Summary of defect formation energy and maximum shift of a host atom across point defects in crystals that contain germanium

I've put the defect formation energy and maximum shift of a host atom of 13 point defects in crystals that contain germanium into the table below. The figures come from PBE calculations run in GPAW 26.7.0.

```
crystal     crystal structure                                                                       defect  defect formation energy (eV)  max. shift of a host atom (Å)
SiGe                       Cm                            Ge-on-Si antisite (site 2 of 6), cell of 36 atoms                          -0.1                          0.045
Si7Ge                      R3                            Ge-on-Si antisite (site 1 of 3), cell of 32 atoms                          -1.3                          0.062
SnGeSiC                   R3m  Ge-on-Si antisite, −2% biaxial strain in the (0001) plane, cell of 28 atoms                           0.5                          0.065
Si3Ge3N8                 R-3m                            Ge-on-Si antisite (4-fold site), cell of 28 atoms                           1.9                          0.082
Si4Ge                     R3m                                            Li interstitial, cell of 31 atoms                           0.4                          0.099
SiGe2C                   P3m1                   Si-on-Ge antisite (next to 3 C and 1 Si), cell of 36 atoms                          -0.4                          0.106
SiGeO4                   Cmmm                          O vacancy (next to 2 Ge and 1 Si), cell of 23 atoms                           4.3                          0.163
Ge2Sn2Se3S                R3m                                           Sn-on-S antisite, cell of 32 atoms                           2.0                          0.192
Si4GeC3                 P-43m                                           C-on-Si antisite, cell of 32 atoms                           3.1                          0.270
Ge3C                     P3m1                             C-on-Ge antisite (next to 3 C), cell of 36 atoms                           4.7                          0.569
Al4SiGeS10             Pmn2_1                                    S vacancy (site 4 of 8), cell of 31 atoms                           0.7                          0.842
Ge3Sn                   P-4m2                                            Sn interstitial, cell of 33 atoms                           2.6                          1.717
Si6Ge5Sn                 P3m1                                            Sn interstitial, cell of 37 atoms                           2.8                          2.341
```

If you compare two crystals, the one with the higher defect formation energy usually has the larger maximum shift of a host atom as well. There are exceptions, such as the O vacancy in SiGeO4 compared with the S vacancy in Al4SiGeS10. The defect formation energy is higher for the O vacancy in SiGeO4, at 4.3 eV rather than 0.7 eV, and yet the maximum shift of a host atom is smaller, at 0.163 Å rather than 0.842 Å.

The defect formation energy is highest for the C-on-Ge antisite in Ge3C, at 4.7 eV, and lowest for the Ge-on-Si antisite in Si7Ge, at -1.3 eV. The mean defect formation energy is 1.2 eV for the 10 crystals that contain silicon and 3.1 eV for all the others.